For 17 films with (001) faces, the ionisation energy, surface energy and band gap were obtained from PBEsol calculations carried out in ABINIT 10.8.3, and the results are compiled below.

```
crystal,crystal structure,film,ionisation energy (eV),surface energy (J/m²),band gap (eV)
LiAlO2(001),P4_12_12,9.4 Å,6.353,1.71,3.80
HfO2(001),P2_1/c,7.8 Å,7.243,1.62,4.23
AlN(001),rock salt,22.2 Å,4.745,1.58,3.37
SiGeO4(001),P2_1,7.0 Å,8.089,1.57,2.98
ZrHfO4(001),P2_1/c,8.0 Å,6.396,1.53,3.38
LiGaO2(001),P4_12_12,9.6 Å,6.392,1.44,2.70
Sc4InN5(001),I4/m,6.8 Å,3.986,1.24,1.15
ScInN2(001),I4_1/amd,6.8 Å,3.911,1.10,0.17
BaH2(001),Pnma,15.5 Å,3.662,0.51,2.49
CaS(001),rock salt,8.5 Å,4.838,0.50,2.36
AlPO4(001),P2_1,4.5 Å,8.280,0.47,5.70
BaO(001),rock salt,14.0 Å,3.180,0.38,2.01
LiF(001),rock salt,16.0 Å,7.696,0.36,6.98
BaTiS4(001),C2/c,11.1 Å,5.203,0.31,1.19
BaTiAg2Se4(001),I222,8.4 Å,5.465,0.25,1.10
CsSrBr3(001),Pnma,8.1 Å,6.378,0.21,4.17
LiI(001),rock salt,8.9 Å,6.017,0.13,4.25
```

A higher ionisation energy is generally accompanied by a larger band gap, although the trend is not strict. This tendency is not followed by SiGeO4(001) and LiI(001). Although the ionisation energy of SiGeO4(001) is higher (8.089 eV against 6.017 eV), its band gap of 2.98 eV is smaller than the 4.25 eV of LiI(001). The ionisation energies range from 3.180 eV for BaO(001) to 8.280 eV for AlPO4(001).